Comparing crystals of space group I-4m2 that contain nitrogen by maximum zone-centre phonon frequency without LO shift and minimum optical phonon frequency

The table below lists the maximum zone-centre phonon frequency without LO shift and minimum optical phonon frequency of 9 crystals of space group I-4m2 that contain nitrogen. All values were calculated with PET-OMat-S in UPET 0.3.1.

```json
[
  {"crystal": "Sc2InN3", "max. phonon at Γ, no LO shift (cm⁻¹)": 603.8, "min. optical phonon at Γ (cm⁻¹)": 124},
  {"crystal": "AlGa2PN2", "max. phonon at Γ, no LO shift (cm⁻¹)": 589.6, "min. optical phonon at Γ (cm⁻¹)": 115},
  {"crystal": "Ti2W2CN", "max. phonon at Γ, no LO shift (cm⁻¹)": 770.7, "min. optical phonon at Γ (cm⁻¹)": 79},
  {"crystal": "AlGa2As2N", "max. phonon at Γ, no LO shift (cm⁻¹)": 446.0, "min. optical phonon at Γ (cm⁻¹)": 77},
  {"crystal": "Sc5In2N7", "max. phonon at Γ, no LO shift (cm⁻¹)": 639.1, "min. optical phonon at Γ (cm⁻¹)": 65},
  {"crystal": "Ga2InSbN2", "max. phonon at Γ, no LO shift (cm⁻¹)": 461.4, "min. optical phonon at Γ (cm⁻¹)": 61},
  {"crystal": "MgTa2PbN4", "max. phonon at Γ, no LO shift (cm⁻¹)": 503.4, "min. optical phonon at Γ (cm⁻¹)": -147},
  {"crystal": "YSc2GaN4", "max. phonon at Γ, no LO shift (cm⁻¹)": 577.0, "min. optical phonon at Γ (cm⁻¹)": -155},
  {"crystal": "Ca2LaTaN4", "max. phonon at Γ, no LO shift (cm⁻¹)": 615.6, "min. optical phonon at Γ (cm⁻¹)": -341}
]
```

The values in the table do not show any clear tendency linking the minimum optical phonon frequency with the maximum zone-centre phonon frequency without LO shift. The highest minimum optical phonon frequency in the table belongs to Sc2InN3 (124 cm⁻¹), and the lowest to Ca2LaTaN4 (-341 cm⁻¹). The phonon table lists imaginary frequencies as negative numbers. Any negative value therefore indicates that the structure, as it stands, is not stable.